Results for crystals of four elements: band gap, volume per atom and basal-plane lattice thermal conductivity at 300 K

This table collects calculated band gap, volume per atom and basal-plane lattice thermal conductivity at 300 K for 18 crystals of four elements, obtained with r2SCAN in the unnamed plane-wave code.

| crystal | structure | band gap (eV) | volume per atom (Å³) | basal-plane lattice thermal conductivity at 300 K (W/(m K)) |
|---|---|---|---|---|
| Ba2TiSnO6 | P4mm | 3.075 | 13.6 | 8 |
| Mg2ZnCdS4 | P3m1 | 2.536 | 22.6 | 12 |
| Ga3InAs2P2 | P3m1 | 0.562 | 22.8 | 21 |
| Al3Ga2InAs6 | P3m1 | 0.819 | 23.7 | 31 |
| Ga4SbAsP2 | I-42m | 0.991 | 22.8 | 31 |
| In6SbAs4P | P3m1 | 0.000 | 29.1 | 15 |
| Zn3CdTe2Se2 | P3m1 | 0.430 | 27.1 | 5 |
| Mg3ZnSi2O8 | R-3m | 4.563 | 9.4 | 14 |
| AlIn3As2P2 | R3m | 0.919 | 25.7 | 26 |
| AlCd2AgSe4 | I-42m | 1.304 | 26.7 | 2 |
| ZnCd4Te3Se2 | R3m | 0.724 | 31.3 | 4 |
| Al7Sb2As2P3 | R3m | 0.490 | 23.6 | 35 |
| MgPb2SeS2 | P-3m1 | 0.626 | 24.5 | 1 |
| Cd3HgTe2Se2 | P3m1 | 0.156 | 32.0 | 2 |
| AlGaSbP | P3m1 | 0.693 | 24.5 | 37 |
| Zn3Cd2SeS4 | I-4m2 | 1.762 | 22.3 | 7 |
| Ba2ScTaO6 | Fm-3m | 3.628 | 14.0 | 7 |
| Zn3HgSeS3 | P3m1 | 1.258 | 21.9 | 4 |

The data give no sign of a clear connection between basal-plane lattice thermal conductivity at 300 K and volume per atom.